Formation energy and mean nearest-neighbour distance of crystals that contain gold

For 19 crystals that contain gold I ran r2SCAN calculations in the unnamed code to get the formation energy and mean nearest-neighbour distance. The values are in the table. Mean atomic masses follow from the formulas alone.

```
crystal              mean atomic mass (u)  formation energy (eV/atom)  mean nearest-neighbour distance (Å)
Tl3Au (Pm-3n)                       202.5                       0.060                                3.086
HfAu3 (R-3m)                        192.3                      -0.354                                2.843
FeAu7 (Im-3m)                       179.3                       0.118                                2.811
LaAu (Cmcm)                         167.9                      -0.906                                3.156
AgAuPt (C2/c)                       166.6                      -0.014                                2.814
Ag6Au7 (R-3m)                       155.8                       0.005                                2.782
Ag3Au2Pt (C2)                       152.1                      -0.056                                2.854
LaAuSn (P6_3mc)                     151.5                      -0.960                                2.940
AuRu (WC type)                      149.0                       0.551                                2.774
In2Au2Pd (P-3m1)                    146.0                      -0.278                                2.755
InCuAu2 (P3m1)                      143.1                       0.050                                2.720
In2Au (P4/mmm)                      142.2                      -0.175                                2.887
AuPd2 (CdI2 type)                   136.6                      -0.038                                2.780
Cu2Au4Pd3Sb3 (P3m1)                 133.3                       0.092                                2.603
GaAuTe2 (I-42d)                     130.5                      -0.267                                2.675
Cu5Au5Sn2 (P2)                      128.3                      -0.004                                2.708
CuAuPd (P2/m)                       122.3                      -0.072                                2.604
In2NiAu (C2/m)                      121.3                      -0.197                                2.665
LiZnAuSn (F-43m)                     97.0                      -0.221                                2.830
```

The mean nearest-neighbour distance runs from 2.603 Å for Cu2Au4Pd3Sb3 up to 3.156 Å for LaAu. The mean atomic mass and the mean nearest-neighbour distance tend to rise together in this table, although a few rows break the pattern. Compare InCuAu2 and LiZnAuSn. The mean atomic mass of InCuAu2 is higher (143.1 u against 97.0 u), and still its mean nearest-neighbour distance is smaller (2.720 Å against 2.830 Å). The same kind of break shows up for Ag6Au7 and In2Au. With 155.8 u, Ag6Au7 has a higher mean atomic mass than In2Au with 142.2 u, but Ag6Au7 ends up with the smaller mean nearest-neighbour distance, 2.782 Å versus 2.887 Å.